**Calculated transverse speed of sound, elastic constant C13 and formation energy for crystals that contain germanium**

Calculated transverse speed of sound, elastic constant C13 and formation energy for 12 crystals that contain germanium (SevenNet-0+D3(BJ), SevenNet).

| crystal | transverse speed of sound (km/s) | C13 (GPa) | formation energy (eV/atom) |
|---|---|---|---|
| Si6GeC7 (R3m) | 5.74 | 103.6 | -0.223 |
| Ru4SiGe3 (R3) | 2.03 | 116.7 | -0.511 |
| Zn2GeSnO6 (R3) | 2.47 | 97.4 | -1.639 |
| MgCdGeSnO6 (R3) | 3.07 | 94.8 | -1.881 |
| MgCdGe2O6 (R3) | 3.38 | 89.4 | -1.896 |
| Li8GeO6 (R-3) | 4.47 | 63.2 | -2.016 |
| MgGeO3 (R32) | 4.29 | 96.0 | -2.210 |
| ScTaGe2O8 (I-4m2) | 3.62 | 137.8 | -2.425 |
| Mg2SiGeO6 (R3) | 4.79 | 79.7 | -2.547 |
| BaSr2MgGe2O8 (P-3m1) | 3.21 | 48.4 | -2.608 |
| ScTaSiGeO8 (I-4m2) | 3.89 | 143.4 | -2.723 |
| Y4HfGe3O14 (R-3m) | 3.82 | 140.9 | -2.963 |

No clear trend links the formation energy to the elastic constant C13 here. The 5 crystals that contain magnesium have a mean elastic constant C13 of 81.7 GPa, the others one of 114.7 GPa.